Table of lattice parameter a and Young's modulus: crystals of space group Pmn2_1 that contain phosphorus

This table covers 10 crystals of space group Pmn2_1 that contain phosphorus. Their lattice parameter a and Young's modulus come from PBEsol calculations run in the unnamed plane-wave code.

| crystal | a (Å) | Young's modulus (GPa) |
|---|---|---|
| Ga2AsP | 3.91 | 117.64 |
| FePI | 3.54 | 174.05 |
| AgBiPCl | 4.07 | 48.44 |
| IrGeP | 2.88 | 296.70 |
| Mn2PtRuP2 | 3.63 | 186.75 |
| In2AsP | 4.22 | 72.98 |
| LiBiPCl | 4.04 | 46.73 |
| Al2PN | 3.42 | 134.66 |
| Al2AsP | 3.94 | 108.34 |
| CuBiPCl | 3.96 | 51.57 |

IrGeP has the highest Young's modulus, 296.70 GPa, while LiBiPCl has the lowest, 46.73 GPa. In most pairs, the crystal with the larger lattice parameter a has the lower Young's modulus. Mn2PtRuP2 and Al2PN run against this tendency: Mn2PtRuP2 has the larger lattice parameter a (3.63 Å against 3.42 Å), yet its Young's modulus is higher, 186.75 GPa against 134.66 GPa. In2AsP is a further exception. Its lattice parameter a is larger than that of LiBiPCl (4.22 Å against 4.04 Å), yet its Young's modulus is higher than that of LiBiPCl (72.98 GPa against 46.73 GPa). In the series Al2AsP 108.34 GPa, Ga2AsP 117.64 GPa, In2AsP 72.98 GPa, one element moves down a group, but the Young's modulus does not change in one direction. For the rest of the table the mean Young's modulus is 155.87 GPa, compared with 48.91 GPa for the 3 crystals that contain chlorine.